**Data set: point defects in crystals that contain oxygen and their density of states near the Fermi level and maximum atomic spin moment**

The density of states near the Fermi level and maximum atomic spin moment of 11 point defects in crystals that contain oxygen are given below. These values come from calculations with WC in SIESTA. The crystal structures were relaxed beforehand with PBEsol.

| crystal | crystal structure | defect | DOS within 0.4 eV of the Fermi level (states/eV per atom) | max. spin moment of an atom (μB) |
|---|---|---|---|---|
| Ba2NbFeO6 | P4/mmm | 25% La | 0.25 | 3.4 |
| KLaTaFeO6 | P4mm | 16.7% N | 0.25 | 2.8 |
| Al2NiO4 | spinel | Bi-doped, cell of 28 atoms | 0.30 | 1.5 |
| NiAg2O2 | R-3m | 25% N | 0.33 | 0.3 |
| CoPtO2 | R-3m | Fe-doped, cell of 28 atoms | 0.36 | 0.8 |
| NbVO4 | P2_1/c | O vacancy (next to 2 Nb and 1 V), cell of 35 atoms | 0.44 | 1.8 |
| MgFe4GeO8 | F-43m | Fe vacancy, cell of 27 atoms | 0.45 | 3.9 |
| CsGaRe2O6 | P4/mmm | 16.7% N | 0.47 | 0.3 |
| NbV3O8 | C2/m | W-doped, cell of 48 atoms | 0.49 | 1.3 |
| LiVO2 | P4/mmm | Pd-doped, cell of 32 atoms | 0.57 | 1.4 |
| Sr2Co2O5 | P4/mmm | 10% N | 0.57 | 2.0 |

We look for a trend between the density of states near the Fermi level and the maximum atomic spin moment. This table shows none. Split the table into two groups. The 3 crystals that contain vanadium have a mean density of states near the Fermi level of 0.50 states/eV per atom. The others have a mean of 0.37 states/eV per atom.